The density of states near the Fermi level and volume per atom of 9 crystals of space group P4mm that contain phosphorus were determined by PBE calculations in VASP 6.6.1 and are presented below. The mean atomic mass is fixed by the chemical formula and therefore does not depend on the calculations.

```
crystal    DOS within 0.2 eV of the Fermi level (states/eV per atom)  mean atomic mass (u)  volume per atom (Å³)
Zn2PbSbP                                                         0.4                 98.14                25.954
Zn2SnSbP                                                         0.3                 80.44                25.210
Zn2GeSbP                                                         0.3                 71.22                22.687
Zn2HgAsP                                                         0.4                 87.45                22.398
Zn2CdAsP                                                         0.2                 69.81                21.548
Na2Re2AsP                                                        0.5                 87.38                18.909
CaPd2AsP                                                         0.4                 71.76                18.440
LaB5P                                                            0.3                 31.99                12.319
ScB5P                                                            0.3                 18.57                12.013
```

- Crystals with a larger volume per atom tend to have a higher mean atomic mass.
- A counterexample is given by Zn2GeSbP and Na2Re2AsP. With a volume per atom of 22.687 Å³, Zn2GeSbP exceeds Na2Re2AsP (18.909 Å³) in this respect, but its mean atomic mass, 71.22 u, is lower than the 87.38 u found for Na2Re2AsP.
- The series Zn2GeSbP 22.687 Å³, Zn2SnSbP 25.210 Å³, Zn2PbSbP 25.954 Å³, which differs only in one element taken from successive periods of the same group, shows a steady increase in volume per atom.
- The volume per atom ranges from 12.013 Å³ for ScB5P to 25.954 Å³ for Zn2PbSbP.

Volumes computed with PBE tend to be somewhat larger than experimental ones, so the corresponding densities are slightly underestimated.